## Formation energy and density of states near the Fermi level of crystals of three elements

The formation energy and density of states near the Fermi level shown below were not measured but calculated, with PBEsol in GPAW, for 11 crystals of three elements. One column needs no calculation at all: the mean atomic mass comes straight from the formula of each crystal.

```
crystal                    formation energy (eV/atom)  DOS within 0.2 eV of the Fermi level (states/eV per atom)  mean atomic mass (u)
Ga2AuBi3 (P6/mmm)                               0.053                                                        0.5                 160.6
In3Sb2P (P3m1)                                 -0.083                                                        0.1                 103.2
Ta2WSi6 (C222)                                 -0.504                                                        0.3                  79.4
In2BAs3 (Imm2)                                  0.023                                                        0.0                  77.5
NbWSi4 (P4/mmm)                                -0.509                                                        0.2                  64.8
TaVC2 (P4/mmm)                                 -0.528                                                        0.5                  64.0
PtRuO4 (Cmmm)                                  -0.835                                                        0.6                  60.0
Mn3Co4Ni (Amm2)                                 0.020                                                        1.6                  57.4
TlH2F (P4/mmm)                                 -0.316                                                        0.1                  56.3
Ti2WN3 (Immm)                                  -1.326                                                        0.4                  53.6
ScTiO3 (cubic perovskite)                      -2.765                                                        0.5                  28.2
```

If we sort the table by formation energy, Ga2AuBi3 comes out on top with 0.053 eV/atom, and ScTiO3 sits at the bottom with -2.765 eV/atom. As a rule of thumb for this table, a higher mean atomic mass mostly comes with a higher formation energy, even if not every pair of crystals follows it.

Not every pair follows the trend, however. Ta2WSi6 has a higher mean atomic mass than Mn3Co4Ni, with 79.4 u compared with 57.4 u, but its formation energy of -0.504 eV/atom is lower than the 0.020 eV/atom of Mn3Co4Ni. Another case worth looking at is TaVC2, whose mean atomic mass of 64.0 u is higher than the 56.3 u of TlH2F, while its formation energy of -0.528 eV/atom is nevertheless lower than the -0.316 eV/atom we find for TlH2F.